# The minimum direct gap and effective hole mass of crystals of four elements

For 8 crystals of four elements, the minimum direct gap and effective hole mass were calculated with TPSS using VASP 6.6.1, and the results are collected in the following table. Before these calculations, all structures were relaxed with r2SCAN.

| crystal | minimum direct gap (eV) | hole mass (mₑ) |
|---|---|---|
| KScZr2O6 (Amm2) | 3.88 | 1.80 |
| HfTiPb2O6 (P4mm) | 2.84 | 0.52 |
| Ba2HfTiO6 (P4/mmm) | 2.06 | 1.22 |
| AlGa5As2P4 (Cm) | 1.46 | 0.21 |
| Zn3TeSeS (Imm2) | 1.27 | 0.26 |
| TaNb2AsO10 (Pm) | 1.01 | 1.69 |
| Sc2AlInN4 (Cmmm) | 0.97 | 0.30 |
| Sc3Al3Ga2P8 (Cmm2) | 0.97 | 1.47 |

Comparing effective hole mass with minimum direct gap across the table reveals no clear pattern. Taken on their own, the 4 crystals that contain oxygen give a mean minimum direct gap of 2.45 eV, against 1.17 eV for the rest.